Poisson's ratio, Young's modulus, volume per atom and density of crystals that contain lutetium

Collected below are 17 crystals that contain lutetium and their Poisson's ratio, Young's modulus, volume per atom and density, each value the result of a PBEsol calculation in GPAW 26.7.0.

<table>
<tr><th>crystal</th><th>Poisson's ratio</th><th>Young's modulus (GPa)</th><th>volume per atom (Å³)</th><th>density (g/cm³)</th></tr>
<tr><td>LuScAl2O6 (P-3m1)</td><td>0.290</td><td>252.35</td><td>10.8</td><td>5.664</td></tr>
<tr><td>LuYOs4Si4 (Cmmm)</td><td>0.299</td><td>226.00</td><td>16.2</td><td>11.627</td></tr>
<tr><td>LuScP2O8 (I-4m2)</td><td>0.294</td><td>197.87</td><td>11.0</td><td>5.149</td></tr>
<tr><td>LuYP2O8 (I-4m2)</td><td>0.307</td><td>176.73</td><td>11.7</td><td>5.373</td></tr>
<tr><td>LuBO3 (R-3c)</td><td>0.315</td><td>174.17</td><td>11.2</td><td>6.922</td></tr>
<tr><td>La2LuScO6 (P-6m2)</td><td>0.315</td><td>159.67</td><td>15.3</td><td>6.433</td></tr>
<tr><td>Lu3YPt4Sb4 (P-43m)</td><td>0.294</td><td>139.63</td><td>22.5</td><td>11.549</td></tr>
<tr><td>LuZnAgP2 (P3m1)</td><td>0.299</td><td>116.79</td><td>18.1</td><td>7.510</td></tr>
<tr><td>LuGa3 (Cu3Au type)</td><td>0.259</td><td>114.96</td><td>17.8</td><td>8.965</td></tr>
<tr><td>Lu2MgAl (Heusler)</td><td>0.239</td><td>98.25</td><td>22.4</td><td>7.442</td></tr>
<tr><td>LuTaO4 (I-4m2)</td><td>0.412</td><td>92.06</td><td>14.2</td><td>8.192</td></tr>
<tr><td>LaLuO3 (P-3m1)</td><td>0.397</td><td>86.46</td><td>14.3</td><td>8.420</td></tr>
<tr><td>LuInCuAu (F-43m)</td><td>0.372</td><td>84.50</td><td>18.4</td><td>12.420</td></tr>
<tr><td>LuIn2Ge (P4/mmm)</td><td>0.313</td><td>81.70</td><td>21.5</td><td>9.232</td></tr>
<tr><td>Lu2MgIn (Heusler)</td><td>0.294</td><td>75.81</td><td>23.8</td><td>8.519</td></tr>
<tr><td>Lu2Mg3Sc (P-3m1)</td><td>0.269</td><td>67.85</td><td>24.1</td><td>5.382</td></tr>
<tr><td>Lu2CdS4 (spinel)</td><td>0.348</td><td>65.91</td><td>23.5</td><td>5.967</td></tr>
</table>

In this table, Poisson's ratio and volume per atom show no clear relation to each other. LuTaO4 tops the list for Poisson's ratio with 0.412, while Lu2MgAl comes last with 0.239.